In the table, calculated values of the maximum zone-centre phonon frequency without LO shift, volume per atom and Debye temperature are given for 7 crystals of two elements. The calculations were performed with VASP at the revTPSS level. Unlike the other quantities, the mean atomic mass follows from the composition alone and was not obtained from the calculations.

```
crystal	max. phonon at Γ, no LO shift (cm⁻¹)	volume per atom (Å³)	mean atomic mass (u)	elastic Debye temperature (K)
HfN (rock salt)	514.49	11.473	96	503
PbS (rock salt)	77.42	26.268	120	226
ScN (rock salt)	327.08	11.505	29	907
ZrN (rock salt)	501.96	12.029	53	665
InAs (zinc blende)	204.66	28.652	95	231
BeNi (CsCl type)	517.38	8.605	34	649
NbMo (CsCl type)	262.83	16.468	94	409
```

Of all entries, ScN has the highest Debye temperature and PbS the lowest, with 907 K and 226 K respectively. A tendency is observed for the mean atomic mass to be lower where the Debye temperature is higher. A departure from this tendency is seen for HfN and InAs. Although the Debye temperature of HfN (503 K) is higher than that of InAs (231 K), its mean atomic mass is higher, at 96 u against 95 u. The mean Debye temperature is 692 K for the 3 crystals that contain nitrogen and 379 K for those that do not.